**A look at volume per atom, density and band gap in crystals of space group C2/m that contain phosphorus**

Here 8 crystals of space group C2/m that contain phosphorus are set side by side by their volume per atom, density and band gap. Every value was computed with PBEsol using the unnamed plane-wave code.

| crystal | volume per atom (Å³) | density (g/cm³) | band gap (eV) |
|---|---|---|---|
| Eu3Zn6As4P2 | 20.109 | 6.660 | 0.00 |
| In4PIO4 | 18.842 | 6.003 | 0.00 |
| Sb4PIO4 | 17.911 | 6.572 | 0.00 |
| Y4PIO4 | 17.786 | 5.391 | 0.26 |
| Ta2Nb3P5 | 15.896 | 8.310 | 0.00 |
| BaSnP2O8 | 14.120 | 4.371 | 3.95 |
| VP2 | 13.246 | 4.717 | 0.00 |
| Mn2P2O7 | 11.370 | 3.768 | 1.65 |

At one end of the range stands Eu3Zn6As4P2, whose volume per atom of 20.109 Å³ is the largest here. At the other end is Mn2P2O7, with 11.370 Å³. In most cases, the crystals with the higher density are also the ones with the larger volume per atom.

Ta2Nb3P5 and In4PIO4 go against the tendency: Ta2Nb3P5 has the higher density of the two (8.310 g/cm³ against 6.003 g/cm³), while its volume per atom is smaller (15.896 Å³ against 18.842 Å³). The mean atomic mass divided by the volume per atom gives the density. Expressed in u and Å³, that ratio becomes a value in g/cm³ once it is multiplied by 1.6605. Taken as a group, the 3 crystals that contain iodine reach an average volume per atom of 18.180 Å³, whereas the rest average 14.948 Å³.